The 6 molybdenum interstitials in crystals that contain sulfur in the following table are characterised by their maximum shift of a host atom and defect formation energy, each value being the result of a calculation with PBE+D3(BJ) in VASP.

```
crystal  crystal structure                             defect  max. shift of a host atom (Å)  defect formation energy (eV)
MoS2              P6_3/mmc  Mo interstitial, cell of 25 atoms                          0.955                          5.11
WMoS4                P-6m2  Mo interstitial, cell of 25 atoms                          0.963                          2.41
W3MoS8               P-6m2  Mo interstitial, cell of 49 atoms                          0.967                          2.89
Mo2Se3S               P3m1  Mo interstitial, cell of 25 atoms                          1.028                          3.02
Mo2SeS3              P-3m1  Mo interstitial, cell of 37 atoms                          1.494                          3.16
MoSeS                 P3m1  Mo interstitial, cell of 37 atoms                          1.504                          3.09
```

As far as this set of crystals is concerned, the maximum shift of a host atom gives no clear indication of the defect formation energy. Although the maximum shift of a host atom of the Mo interstitial in MoS2 (0.955 Å) is close to that of the Mo interstitial in WMoS4 (0.963 Å), the two are clearly apart in defect formation energy, with 5.11 eV against 2.41 eV. Among these crystals the defect formation energy is highest for the Mo interstitial in MoS2, at 5.11 eV, and lowest for the Mo interstitial in WMoS4, at 2.41 eV. The energies of the defects, all of them neutral, are stated for atoms exchanged with the pure elements.